### Calculated density, volume per atom, lattice parameter c and lattice parameter b for crystals of space group P2_1/m that contain nitrogen

Calculations with PET-OMat-S in UPET supplied the density, volume per atom, lattice parameter c and lattice parameter b shown for the 11 crystals of space group P2_1/m that contain nitrogen in this table.

| crystal | density (g/cm³) | volume per atom (Å³) | c (Å) | b (Å) |
|---|---|---|---|---|
| Si2GeN4 | 3.886 | 11.28 | 7.8254 | 2.9831 |
| Ge2SiN4 | 4.544 | 11.97 | 7.9667 | 3.0456 |
| YAl2N3 | 4.683 | 10.93 | 7.5506 | 3.0682 |
| Ta4CN | 15.117 | 13.73 | 10.7518 | 3.1049 |
| Nb4CN | 7.776 | 14.15 | 10.9016 | 3.1476 |
| Hf2VN3 | 11.444 | 10.88 | 7.6485 | 3.1685 |
| Hf3TiN4 | 11.818 | 11.23 | 8.9525 | 3.1732 |
| ZrHfNbN3 | 9.634 | 11.62 | 7.7888 | 3.1930 |
| Hf2GeN4 | 7.726 | 14.91 | 8.6702 | 3.3826 |
| YIn3N4 | 7.537 | 13.48 | 11.1410 | 3.3910 |
| BaTeCNCl | 3.841 | 28.22 | 10.1056 | 4.6473 |

Of the crystals in the table, YIn3N4 has the largest lattice parameter c, at 11.1410 Å, and YAl2N3 has the smallest, at 7.5506 Å. There is a broad tendency for the volume per atom to follow the lattice parameter c, so that a larger lattice parameter c mostly comes with a larger volume per atom. Compare YIn3N4 with Hf2GeN4. The former has the larger lattice parameter c, 11.1410 Å against 8.6702 Å, but its volume per atom is smaller, 13.48 Å³ against 14.91 Å³. Nb4CN is also an exception when set beside BaTeCNCl, because its lattice parameter c of 10.9016 Å is larger than the 10.1056 Å of BaTeCNCl while its volume per atom of 14.15 Å³ is smaller than the 28.22 Å³ of BaTeCNCl. Taking only the 3 crystals that contain carbon, the lattice parameter c averages 10.5863 Å, whereas the others average 8.4430 Å.